## Minimum optical phonon frequency, density and volume per atom of crystals that contain nitrogen

The table lists minimum optical phonon frequency, density and volume per atom for 10 crystals that contain nitrogen, calculated with PET-OMat-S in UPET. The formula alone gives the mean atomic mass. It is not a calculated result.

```
crystal     structure  min. optical phonon at Γ (cm⁻¹)  density (g/cm³)  mean atomic mass (u)  volume per atom (Å³)
GePN3            Amm2                              -32             4.00                    29                 12.08
Ga2PN            P3m1                               91             4.75                    46                 16.12
Ti8CN3           Cmmm                              162             4.79                    36                 12.61
Ga2PN          Pmn2_1                               78             4.82                    46                 15.87
Al2In3Sb4N        R3m                               19             5.02                    90                 29.73
Ti3Nb2VN6        Amm2                              150             6.49                    39                  9.90
Nb3Mo2N5         C2/m                             -153             8.39                    54                 10.71
Zr2WMo3N6        P3m1                               82             9.46                    62                 10.79
TaV2N3          P-6m2                              165             9.51                    54                  9.45
Ta3Cr3N4         P4mm                               62            11.63                    75                 10.77
```

Where the mean atomic mass is higher, the density is mostly higher as well. Compared with TaV2N3, Al2In3Sb4N has the higher mean atomic mass (90 u against 54 u), yet its density of 5.02 g/cm³ is lower than the 9.51 g/cm³ of TaV2N3. The volume per atom of Al2In3Sb4N is 29.73 Å³, against 9.45 Å³ for TaV2N3. This is why Al2In3Sb4N is less dense than TaV2N3 despite its heavier atoms. For the 3 crystals that contain phosphorus, the density averages 4.52 g/cm³. The remaining crystals average 7.90 g/cm³. The density is highest for Ta3Cr3N4 (11.63 g/cm³) and lowest for GePN3 (4.00 g/cm³). In the table, a negative value stands for an imaginary frequency. Such a frequency shows that the structure is unstable in the given form.